Computed minimum direct gaps for crystals of space group P2_1/c that contain oxygen

With PBEsol in Quantum ESPRESSO, the minimum direct gaps were calculated for 10 crystals of space group P2_1/c that contain oxygen. The table collects the results. Before these calculations, the crystal structures had been relaxed with PBE. Unlike the other columns, the mean atomic mass was not calculated but taken from the formula.

```
crystal    mean atomic mass (u)  minimum direct gap (eV)
HfO2                       70.2                    4.112
Sr2ZrHfO6                  54.1                    3.840
ZrO2                       41.1                    3.620
ZrHfO4                     55.6                    3.609
HfSiO4                     45.1                    3.076
SiGeO4                     27.5                    2.632
ZrGeO4                     38.0                    2.333
HfTiO4                     48.4                    2.108
TaNO                       70.3                    2.106
WO3                        58.0                    1.173
```

The largest minimum direct gap in the table belongs to HfO2, at 4.112 eV, and the smallest to WO3, at 1.173 eV. Sorting the entries by minimum direct gap does not put them in any recognisable order of mean atomic mass. With minimum direct gap values of 2.108 eV and 2.106 eV, HfTiO4 and TaNO are almost alike in this respect. Their mean atomic mass, however, differs clearly, at 48.4 u and 70.3 u.